The following table gives calculated values of work function and density of states near the Fermi level for 8 films that contain lead. All calculations used r2SCAN and were run in VASP. Structural relaxation was carried out separately, with PBEsol, prior to these calculations.

| crystal | crystal structure | film | work function (eV) | DOS within 0.2 eV of the Fermi level (states/eV per atom) |
|---|---|---|---|---|
| Sc3Pb2S5(110) | – | 9 Å, Pb at the surface | 2.97 | 0.37 |
| BaPb3(0001) | R-3m | 22.9 Å | 3.12 | 0.45 |
| LaPbSe2(110) | – | 8 Å, Pb at the surface | 3.57 | 0.46 |
| Nb5Cd9Pb6(111) | – | 12 Å, Pb at the surface | 3.87 | 0.55 |
| PtPb4(100) | P4/nbm | 10.0 Å | 3.99 | 0.47 |
| RhPb(10-10) | P6/mmm | 16.4 Å | 4.08 | 0.48 |
| Fe5Ge3Pb2(10-10) | – | 7 Å, Pb at the surface | 4.28 | 0.64 |
| Cu3Sn2Pb3(0001) | – | 11 Å, Cu at the surface | 4.55 | 0.47 |

The highest density of states near the Fermi level in the table belongs to Fe5Ge3Pb2(10-10), with 0.64 states/eV per atom. The lowest belongs to Sc3Pb2S5(110), with 0.37 states/eV per atom. In general, the larger the work function, the higher the density of states near the Fermi level, although the trend is not strict. Compare Cu3Sn2Pb3(0001) and Nb5Cd9Pb6(111): the work function is 4.55 eV for Cu3Sn2Pb3(0001) and 3.87 eV for Nb5Cd9Pb6(111), so Cu3Sn2Pb3(0001) has the larger work function. Its density of states near the Fermi level, however, is lower: 0.47 states/eV per atom against 0.55 states/eV per atom.